The table lists the mean nearest-neighbour distance and formation energy of 14 crystals that contain niobium, calculated with PW91 in VASP.

```
crystal,structure,mean nearest-neighbour distance (Å),formation energy (eV/atom)
NbAlW3N5,P3m1,2.1693,-0.4402
Nb3Ir,Pm-3n,2.6704,-0.4130
TaNbCN,P-6,2.1156,-0.6954
NbN,WC type,2.2503,-1.1109
Li2TaNbO6,R3,1.9489,-2.6901
Ba3SrTaNbO9,P3m1,2.1801,-3.0616
TiNbPb2O6,P4/mmm,2.1527,-2.2248
Ba3SrNb2O9,P-3m1,2.1782,-3.0261
NbMo,R-3m,2.7492,0.2588
MgNb2,P6_3/mmc,2.7704,0.3230
ScNb2,P6_3/mmc,2.8194,0.2652
NbMo,CsCl type,2.8041,-0.1144
Sr2TiNbS6,P4/mmm,2.5843,-1.4414
NbN,zinc blende,2.0629,-0.6967
```

- On the whole, the mean nearest-neighbour distance rises with the formation energy.
- NbN (zinc blende) and Ba3SrTaNbO9 run against this: NbN (zinc blende) has the higher formation energy (−0.6967 eV/atom against −3.0616 eV/atom), yet its mean nearest-neighbour distance is smaller, 2.0629 Å against 2.1801 Å.
- Averaged over the 4 crystals that contain oxygen, the formation energy is −2.7507 eV/atom. The remaining crystals average −0.4065 eV/atom.
- MgNb2 has the highest formation energy (0.3230 eV/atom), while Ba3SrTaNbO9 has the lowest formation energy (−3.0616 eV/atom).